Properties of crystals of space group R32 that contain oxygen: effective hole mass, formation energy, band gap and density

Calculations with PBEsol, performed in VASP 6.6.1, provide the effective hole mass, formation energy, band gap and density of the 11 crystals of space group R32 that contain oxygen shown below.

```
crystal,hole mass (mₑ),formation energy (eV/atom),band gap (eV),density (g/cm³)
SnPbBi2O6,0.3,-1.14,0.782,8.41
NaP2HO6,2.2,-1.40,1.880,4.13
ZrPbBi2O6,0.6,-1.62,1.018,8.28
Li3GaO3,2.1,-1.69,2.106,2.43
SrTiBi2O6,0.5,-1.95,0.628,6.69
LiNb2AgO6,1.8,-2.27,1.311,5.82
Hf2ZnHgO6,1.4,-2.48,1.865,9.75
Al2PbB2O7,3.0,-2.53,4.424,3.86
NaLiNb2O6,2.3,-2.61,2.314,4.61
LaYGa2O6,1.6,-2.79,3.844,6.78
KMg2BO3F2,3.5,-2.80,4.412,2.07
```

There is a general tendency for the effective hole mass to be larger when the band gap is larger. Against this tendency, the effective hole mass of LaYGa2O6 is smaller than that of NaP2HO6, 1.6 mₑ as opposed to 2.2 mₑ, even though LaYGa2O6 has the larger band gap of the two (3.844 eV as opposed to 1.880 eV). Values of the effective hole mass extend from 3.5 mₑ in the case of KMg2BO3F2 to 0.3 mₑ in the case of SnPbBi2O6.

Such calculations leave open whether all the crystals listed can be made, and some exist only as theoretical structures.